Let me start with what is in the table: 9 films that contain hafnium and their maximum atomic spin moment and density of states near the Fermi level, each value from an unnamed-code calculation with r2SCAN. Just so it's clear where the structures come from, they had been relaxed with PBEsol beforehand, not with the method used for these values.

```
crystal              crystal structure                     film  max. spin moment of an atom (μB)  DOS within 0.2 eV of the Fermi level (states/eV per atom)
HfFeGe(10-10)                    P-62m                   11.2 Å                             2.654                                                       0.57
Hf2V2SO7(010)                        –   13 Å, S at the surface                             1.019                                                       0.27
Hf2V2SeO7(010)                       –  13 Å, Se at the surface                             1.114                                                       0.26
Hf2Mn5Pd3Ge5(10-10)                  –  10 Å, Hf at the surface                             3.727                                                       0.51
Sr2HfRuO6(100)                    I4/m                   11.2 Å                             1.074                                                       0.15
HfVSe4(001)                     P2_1/c                    8.9 Å                             1.662                                                       0.38
HfVO4(010)                           –   13 Å, O at the surface                             0.903                                                       0.17
HfVN2(11-20)                     P-6m2                    8.9 Å                             1.274                                                       0.52
HfMnGe(10-10)                    P-62m                   17.0 Å                             3.364                                                       0.48
```

Of all the crystals here, Hf2Mn5Pd3Ge5(10-10) gives the largest maximum atomic spin moment, 3.727 μB, and HfVO4(010) the smallest maximum atomic spin moment, 0.903 μB. Most of the time, the crystal with the larger maximum atomic spin moment is also the one with the higher density of states near the Fermi level.

One exception is Hf2Mn5Pd3Ge5(10-10) against HfFeGe(10-10): Hf2Mn5Pd3Ge5(10-10) has the larger maximum atomic spin moment (3.727 μB against 2.654 μB), yet its density of states near the Fermi level is lower, 0.51 states/eV per atom against 0.57 states/eV per atom. Here's one grouping: 3 crystals that contain germanium, with a mean maximum atomic spin moment of 3.248 μB, and the others, with a mean of 1.174 μB.